Listed below are 12 crystals that contain vanadium with their density of states near the Fermi level and formation energy, all calculated with PBEsol using VASP.

| crystal | structure | DOS within 0.2 eV of the Fermi level (states/eV per atom) | formation energy (eV/atom) |
|---|---|---|---|
| Zr2VW3 | Cmmm | 1.042 | 0.12 |
| LuZrTaV | Pmm2 | 1.020 | 0.38 |
| VMoN2 | R-3m | 0.806 | -0.74 |
| TaV2N3 | I4/mmm | 0.719 | -1.15 |
| VNiAs2 | Pmn2_1 | 0.680 | -0.41 |
| Nb2VWC4 | Pmm2 | 0.674 | -0.17 |
| ScVB2 | P2_1/m | 0.625 | -0.56 |
| Ti2Ta2VN5 | I4mm | 0.494 | -1.47 |
| VRe | CsCl type | 0.478 | -0.36 |
| HfVMo2N4 | Pmm2 | 0.318 | -1.02 |
| V2GaAgO6 | P4/mmm | 0.305 | -1.66 |
| Nb3VN4 | P-6m2 | 0.275 | -1.31 |

The formation energy ranges from -1.66 eV/atom for V2GaAgO6 to 0.38 eV/atom for LuZrTaV. A higher formation energy mostly goes with a higher density of states near the Fermi level in this table. An exception appears when VRe is compared with TaV2N3. With a formation energy of -0.36 eV/atom against -1.15 eV/atom, VRe has the higher formation energy, while its density of states near the Fermi level (0.478 states/eV per atom) is lower than that of TaV2N3 (0.719 states/eV per atom).